Using PET-MAD-S 1.6 in UPET, the formation energy and maximum zone-centre phonon frequency without LO shift were calculated for 13 crystals of space group P-6m2 that contain tin, and these values make up the table below.

```
crystal    formation energy (eV/atom)  max. phonon at Γ, no LO shift (cm⁻¹)
Ta2GeSn                          1.27                                225.56
Ag2SnBi                          0.20                                128.11
SnPbBi2                          0.17                                122.93
GaAg2Sn                          0.12                                167.22
In7Sn                            0.04                                111.72
Pt4GeSn                         -0.29                                221.23
Pt4Si3Sn3                       -0.41                                257.77
SnPF                            -0.54                                267.09
HfTa2SnS4                       -0.93                                408.65
Ta2InSnS4                       -1.00                                384.43
La2SnS2N2                       -1.01                                507.53
Cs4SnPBr3                       -1.32                                336.15
Cs4SnPCl3                       -1.37                                382.49
```

The formation energy ranges from -1.37 eV/atom for Cs4SnPCl3, which has the lowest formation energy, up to 1.27 eV/atom for Ta2GeSn, which has the highest formation energy. There is a tendency in the table for a higher formation energy to go together with a lower maximum zone-centre phonon frequency without LO shift, even if not every crystal fits it. When Ta2GeSn and In7Sn are compared, the tendency is reversed: Ta2GeSn has the higher formation energy, 1.27 eV/atom against 0.04 eV/atom, yet its maximum zone-centre phonon frequency without LO shift is higher, 225.56 cm⁻¹ against 111.72 cm⁻¹.